Listed below are 8 crystals that contain tungsten together with their bulk modulus, transverse speed of sound and Poisson's ratio. Each value is the result of a PET-OMAD-S calculation performed in UPET 0.3.1.

```
crystal            bulk modulus (GPa)  transverse speed of sound (km/s)  Poisson's ratio
WTeO6 (P4/mmm)                 166.90                             4.403           0.2212
WMoO4 (Cmmm)                   277.11                             3.844           0.2986
Ca2WSeO8 (I-4)                  84.60                             2.665           0.3096
Ti2AlW (P4_2/mmc)              148.15                             2.774           0.3143
W5Mo4 (P-3m1)                  280.59                             2.646           0.3290
Ta2PtW (Ama2)                  246.81                             2.197           0.3366
WSiC2 (R3m)                    229.52                             3.116           0.3387
AgW3 (P2/m)                    256.54                             2.121           0.3611
```

- Across the table, the transverse speed of sound tends to decrease as the Poisson's ratio increases, though not in every case.
- Not every pair follows the trend, however. WSiC2 has a higher Poisson's ratio than Ca2WSeO8, with 0.3387 compared with 0.3096, but its transverse speed of sound of 3.116 km/s is higher than the 2.665 km/s of Ca2WSeO8.
- Among the crystals in the table, 3 contain oxygen. Their mean Poisson's ratio is 0.2765, while that of the rest is 0.3359.
- Of the crystals in the table, AgW3 has the highest Poisson's ratio at 0.3611, and WTeO6 the lowest at 0.2212.